# Computed density and volume per atom for crystals of space group P6_3/mmc

The following table presents calculated values of the density and volume per atom for 10 crystals of space group P6_3/mmc. The calculations were performed in CP2K with LDA.

| crystal | density (g/cm³) | volume per atom (Å³) |
|---|---|---|
| Ti2AlC | 4.226 | 13.2 |
| SnC | 4.902 | 22.1 |
| V2AlC | 5.135 | 11.4 |
| LaBr2 | 5.283 | 31.3 |
| SnTe | 5.357 | 38.2 |
| Ti2GaC | 5.677 | 13.0 |
| LaAgO2 | 6.183 | 18.7 |
| CuSe | 6.186 | 19.1 |
| Ti2InC | 6.476 | 14.3 |
| Zr2SnC | 7.565 | 17.2 |

The largest volume per atom in the table belongs to SnTe, at 38.2 Å³, while the smallest is that of V2AlC, at 11.4 Å³. Within this table, the volume per atom and the density show no clear relation to each other. The density of a crystal is the mean atomic mass divided by the volume per atom. With the mass in u and the volume in Å³, multiplying this ratio by 1.6605 gives the density in g/cm³. It is generally observed that LDA slightly underestimates volumes relative to measurement, which leads to densities that are slightly too high.